The table below holds the longitudinal speed of sound, bulk modulus and volume per atom of 11 crystals of four elements, obtained from PET-MAD-S 1.6 calculations performed in UPET. The column of mean atomic mass is derived from the formula alone.

| crystal | structure | mean atomic mass (u) | longitudinal speed of sound (km/s) | bulk modulus (GPa) | volume per atom (Å³) |
|---|---|---|---|---|---|
| InAg7Au2Sn2 | Amm2 | 125 | 3.0 | 76.66 | 19.3 |
| Cd4Hg2Te3Se3 | P3m1 | 123 | 3.0 | 41.83 | 32.2 |
| SrAgBiSe3 | P2_1/m | 107 | 3.2 | 39.96 | 27.6 |
| Cd8Te4SeS3 | P3m1 | 99 | 3.4 | 45.00 | 30.5 |
| In3SbAsN | Cm | 93 | 4.0 | 62.47 | 25.2 |
| Pd3PtSi3Ge | Pm | 84 | 5.1 | 147.04 | 15.2 |
| Ga3In2As4N | R3m | 75 | 4.6 | 68.67 | 22.3 |
| NbW2Si5Ge | I4mm | 75 | 6.6 | 182.70 | 14.0 |
| Cu2GeSe2S | Imm2 | 65 | 4.5 | 68.80 | 20.5 |
| RbKCu6S4 | Cm | 53 | 4.0 | 46.61 | 18.3 |
| Y2TiAlN4 | P-42m | 39 | 7.0 | 147.47 | 14.4 |

The 4 crystals that contain selenium have a mean longitudinal speed of sound of 3.5 km/s, the others one of 4.9 km/s. Crystals with a higher mean atomic mass tend to have a lower longitudinal speed of sound. Compared with RbKCu6S4, Pd3PtSi3Ge has a higher mean atomic mass, 84 u against 53 u, and nevertheless a higher longitudinal speed of sound, 5.1 km/s against 4.0 km/s.

The calculations leave open whether every crystal listed can be made. A number of them have not been realised outside computation.